**Calculated maximum gap near the Fermi level and defect formation energy of silicon vacancies**

The table below lists the maximum gap near the Fermi level and defect formation energy of 9 silicon vacancies. I calculated all values with r2SCAN in VASP 6.6.1.

| crystal | crystal structure | defect | max. gap near the Fermi level (eV) | defect formation energy (eV) |
|---|---|---|---|---|
| SrSi2 | P4_132 | Si vacancy, cell of 23 atoms | 0.20 | 0.469 |
| Si6GeC5 | P31m | Si vacancy (site 3 of 3), cell of 35 atoms | 0.92 | 3.080 |
| ZrSiC2 | R3m | Si vacancy, cell of 63 atoms | 0.87 | 6.819 |
| MgZnSiO4 | Imma | Si vacancy, cell of 27 atoms | 2.79 | 12.388 |
| SiC | P3m1 | Si vacancy (site 1 of 5), cell of 39 atoms | 0.73 | 6.549 |
| SiC4 | R-3m | Si vacancy, cell of 69 atoms | 1.16 | 6.091 |
| YSiTe3 | – | Si vacancy, sheet, cell of 39 atoms | 0.78 | 3.428 |
| SiO2 | P2_13 | Si vacancy (site 1 of 2), cell of 23 atoms | 4.18 | 16.863 |
| Si13Ge3 | R3m | Si vacancy (site 3 of 5), cell of 31 atoms | 0.47 | 3.216 |

A higher defect formation energy tends to come with a larger maximum gap near the Fermi level here, although the pattern is not strict. Compare the Si vacancy in SiC with the Si vacancy in Si6GeC5: with defect formation energy values of 6.549 eV and 3.080 eV, the defect formation energy of the Si vacancy in SiC is higher. Its maximum gap near the Fermi level, however, is smaller, at 0.73 eV against 0.92 eV. The Si vacancy in ZrSiC2 and the Si vacancy in SiC4 do not follow the tendency either: the Si vacancy in ZrSiC2 has the higher defect formation energy (6.819 eV against 6.091 eV), yet its maximum gap near the Fermi level is smaller (0.87 eV against 1.16 eV). The maximum gap near the Fermi level ranges from 0.20 eV for the Si vacancy in SrSi2 up to 4.18 eV for the Si vacancy in SiO2.

All defects here are neutral. Their energies refer to atoms exchanged with the pure elements.